### The minimum direct gap, ionisation energy and electron affinity of films that contain silicon

In this example, VASP and HSE03 were used to calculate the minimum direct gap, ionisation energy and electron affinity for 11 films that contain silicon, and the results are collected in the table below. These calculations start from structures that had already been relaxed with PBE.

| crystal | crystal structure | film | minimum direct gap (eV) | ionisation energy (eV) | electron affinity (eV) |
|---|---|---|---|---|---|
| SiO2(0001) | P3_121 | 5.5 Å | 4.84 | 9.37 | 4.6 |
| SiGeO4(001) | P2/c | 9.3 Å | 4.72 | 8.61 | 3.9 |
| SiGeN2O(010) | Cm | 7.5 Å | 2.61 | 7.23 | 4.7 |
| SiC(11-20) | P-6m2 | 10.8 Å | 1.70 | 5.38 | 4.3 |
| SiC2(11-20) | P3m1 | 5.9 Å | 0.95 | 5.36 | 4.6 |
| Si3Sn(11-20) | P3m1 | 8.1 Å, H-capped | 2.39 | 5.06 | 3.1 |
| SiGe(11-20) | P3m1 | 7.9 Å, H-capped | 1.71 | 4.95 | 3.2 |
| SiGe2(100) | I-4m2 | 8.0 Å, H-capped | 1.72 | 4.85 | 3.1 |
| SiGe5(010) | Imm2 | 18.2 Å, H-capped | 1.31 | 4.64 | 3.7 |
| TiSiC2(11-20) | R3m | 8.0 Å | 1.36 | 4.53 | 3.3 |
| HfSiC2(11-20) | P3m1 | 6.7 Å | 1.51 | 4.09 | 2.6 |

Next, compare ionisation energy and minimum direct gap. In this table, a higher ionisation energy usually goes along with a larger minimum direct gap. Looking closely, SiC2(11-20) and SiGe2(100) do not fit the pattern. The ionisation energy is 5.36 eV for SiC2(11-20) and 4.85 eV for SiGe2(100), while the minimum direct gap is 0.95 eV for SiC2(11-20) and 1.72 eV for SiGe2(100), so the minimum direct gap of SiC2(11-20) is smaller. A second exception appears when we compare SiC(11-20) with Si3Sn(11-20). Of the two, SiC(11-20) has the higher ionisation energy (5.38 eV against 5.06 eV), yet its minimum direct gap is smaller than that of Si3Sn(11-20) (1.70 eV against 2.39 eV).